### Calculated formation energy and density of states near the Fermi level for crystals that contain tellurium

The table lists 12 crystals that contain tellurium together with their formation energy and density of states near the Fermi level. All values were calculated with PBEsol in GPAW.

```
crystal,structure,formation energy (eV/atom),DOS within 0.2 eV of the Fermi level (states/eV per atom)
SrNiTeO,Cmcm,-1.14,0.369
CdHg3TeS3,Pmm2,-0.15,0.380
Au4TeSe5,I4/m,0.02,0.413
In4Te2SeS,I-4m2,-0.34,0.420
Hg4TeSeS2,Pmmm,-0.07,0.432
InTe,rock salt,-0.29,0.443
Zn4Te3Se,Pm-3m,-0.20,0.468
HfSnTe4,P-4m2,-0.27,0.524
Zr2NbTe6,C2/m,-0.73,0.552
TaPbTe3,P6_3/mmc,-0.08,0.586
CoPdTeO,R3m,-0.17,0.665
ZrTe,rock salt,-0.57,0.976
```

We find no clear trend connecting formation energy and density of states near the Fermi level for these crystals. The density of states near the Fermi level is highest for ZrTe (0.976 states/eV per atom) and lowest for SrNiTeO (0.369 states/eV per atom). We should keep one limit in mind. These calculations cannot tell us whether every crystal here can actually be made, and some exist only on paper.